Young's modulus, formation energy and mean nearest-neighbour distance in crystals that contain magnesium

For 8 crystals that contain magnesium, the Young's modulus, formation energy and mean nearest-neighbour distance were calculated with SevenNet-0 using SevenNet, and the results are collected in the following table.

| crystal | structure | Young's modulus (GPa) | formation energy (eV/atom) | mean nearest-neighbour distance (Å) |
|---|---|---|---|---|
| KMg2Zn2AsO3 | Amm2 | 62.6 | -1.373 | 2.130 |
| Mg2SiSnSb4 | I-4 | 27.7 | -0.100 | 2.706 |
| MgZr2O5 | Cmcm | 145.0 | -3.187 | 2.052 |
| MgTi2Se2S2 | C2/m | 80.1 | -1.300 | 2.542 |
| SrYbMg4Bi4 | C2/m | 25.9 | -0.550 | 3.036 |
| MgGeO3 | Pnma | 255.4 | -2.070 | 1.949 |
| Mg2SiGeSe6 | R3 | 37.9 | -0.536 | 2.526 |
| CaMg2Sn2S5 | I4/mmm | 48.9 | -1.089 | 2.637 |

Crystals with a higher Young's modulus tend to have a smaller mean nearest-neighbour distance, although the relation is not strict. A case that does not fit is that of MgTi2Se2S2 and KMg2Zn2AsO3. The Young's modulus is 80.1 GPa for MgTi2Se2S2 and 62.6 GPa for KMg2Zn2AsO3, and the mean nearest-neighbour distance is 2.542 Å and 2.130 Å, so the crystal with the higher Young's modulus here has the larger mean nearest-neighbour distance.